We calculated the band gaps of 15 crystals that contain selenium with HSE06, using the unnamed code, and collect the values below. Before these calculations, all structures were relaxed with a different method, r2SCAN+D3(BJ). The mean atomic mass listed here is derived from the formula rather than calculated.

```json
[
  {"crystal": "SnSeS (P2/m)", "mean atomic mass (u)": 76.58, "band gap (eV)": 1.51},
  {"crystal": "ZrHfSn4Se4S8 (Cm)", "mean atomic mass (u)": 73.16, "band gap (eV)": 1.31},
  {"crystal": "SnSe2 (CdI2 type)", "mean atomic mass (u)": 92.22, "band gap (eV)": 1.31},
  {"crystal": "ZrSn2Se2S4 (P3m1)", "mean atomic mass (u)": 68.31, "band gap (eV)": 1.28},
  {"crystal": "WMo2Te3Se3 (Cm)", "mean atomic mass (u)": 110.61, "band gap (eV)": 1.22},
  {"crystal": "MoTeSe (R3m)", "mean atomic mass (u)": 100.84, "band gap (eV)": 1.15},
  {"crystal": "GaInTeSe (P-6m2)", "mean atomic mass (u)": 97.78, "band gap (eV)": 1.04},
  {"crystal": "AlGa2Tl3Se3S3 (Cm)", "mean atomic mass (u)": 92.72, "band gap (eV)": 0.93},
  {"crystal": "Hf3Te2Se2S2 (C2)", "mean atomic mass (u)": 112.53, "band gap (eV)": 0.87},
  {"crystal": "ZrHf2Te2Se2S2 (C2)", "mean atomic mass (u)": 102.83, "band gap (eV)": 0.80},
  {"crystal": "Zr2HfTe2Se2S2 (C2)", "mean atomic mass (u)": 93.13, "band gap (eV)": 0.74},
  {"crystal": "GaTlSeS (P-6m2)", "mean atomic mass (u)": 96.28, "band gap (eV)": 0.64},
  {"crystal": "GaAgSeS (P-6m2)", "mean atomic mass (u)": 72.16, "band gap (eV)": 0.00},
  {"crystal": "AlGa2Ag3Se3S3 (Cm)", "mean atomic mass (u)": 68.59, "band gap (eV)": 0.00},
  {"crystal": "NaGaTeSe (P-6m2)", "mean atomic mass (u)": 74.82, "band gap (eV)": 0.00}
]
```

The mean band gap is 0.43 eV for the 6 crystals that contain gallium and 1.13 eV for the remaining ones. Across the table, the band gap and the mean atomic mass vary without a clear connection.